Crystals that contain gallium: basal-plane lattice thermal conductivities at 300 K

Calculations with PET-OMat-S in UPET 0.3.1 gave the basal-plane lattice thermal conductivities at 300 K of 11 crystals that contain gallium. The table below shows the results. The column for mean atomic mass is taken from the formula of each crystal. It is not a calculated result.

```json
[
  {"crystal": "Al2GaP3 (I-4m2)", "basal-plane lattice thermal conductivity at 300 K (W/(m K))": 46.12, "mean atomic mass (u)": 36.1},
  {"crystal": "GaN (P4_2/mnm)", "basal-plane lattice thermal conductivity at 300 K (W/(m K))": 111.68, "mean atomic mass (u)": 41.9},
  {"crystal": "AlGaInN3 (P3m1)", "basal-plane lattice thermal conductivity at 300 K (W/(m K))": 81.57, "mean atomic mass (u)": 42.3},
  {"crystal": "GaInN2 (I-42d)", "basal-plane lattice thermal conductivity at 300 K (W/(m K))": 54.96, "mean atomic mass (u)": 53.1},
  {"crystal": "Ga3InP4 (I-42m)", "basal-plane lattice thermal conductivity at 300 K (W/(m K))": 43.94, "mean atomic mass (u)": 56.0},
  {"crystal": "GaAl3As4 (P3m1)", "basal-plane lattice thermal conductivity at 300 K (W/(m K))": 40.74, "mean atomic mass (u)": 56.3},
  {"crystal": "AlGaSbP (P3m1)", "basal-plane lattice thermal conductivity at 300 K (W/(m K))": 22.99, "mean atomic mass (u)": 62.4},
  {"crystal": "Al2Ga3As5 (R3m)", "basal-plane lattice thermal conductivity at 300 K (W/(m K))": 32.59, "mean atomic mass (u)": 63.8},
  {"crystal": "Ga7As6P (R3m)", "basal-plane lattice thermal conductivity at 300 K (W/(m K))": 25.25, "mean atomic mass (u)": 69.2},
  {"crystal": "Al3GaSb4 (I-42m)", "basal-plane lattice thermal conductivity at 300 K (W/(m K))": 27.59, "mean atomic mass (u)": 79.7},
  {"crystal": "GaIn3As4 (P3m1)", "basal-plane lattice thermal conductivity at 300 K (W/(m K))": 12.98, "mean atomic mass (u)": 89.2}
]
```

The basal-plane lattice thermal conductivity at 300 K of GaN is 111.68 W/(m K). This is the highest value in the table. The basal-plane lattice thermal conductivity at 300 K of GaIn3As4 is the lowest, at 12.98 W/(m K). The basal-plane lattice thermal conductivity at 300 K and the mean atomic mass tend to move in opposite directions. A higher basal-plane lattice thermal conductivity at 300 K usually goes with a lower mean atomic mass. AlGaInN3 and Al2GaP3 are an exception. AlGaInN3 has the higher basal-plane lattice thermal conductivity at 300 K (81.57 W/(m K) against 46.12 W/(m K)). Yet its mean atomic mass is higher, at 42.3 u against 36.1 u. The table holds 3 crystals that contain nitrogen. The mean basal-plane lattice thermal conductivity at 300 K is 82.74 W/(m K) for these and 31.52 W/(m K) for the rest.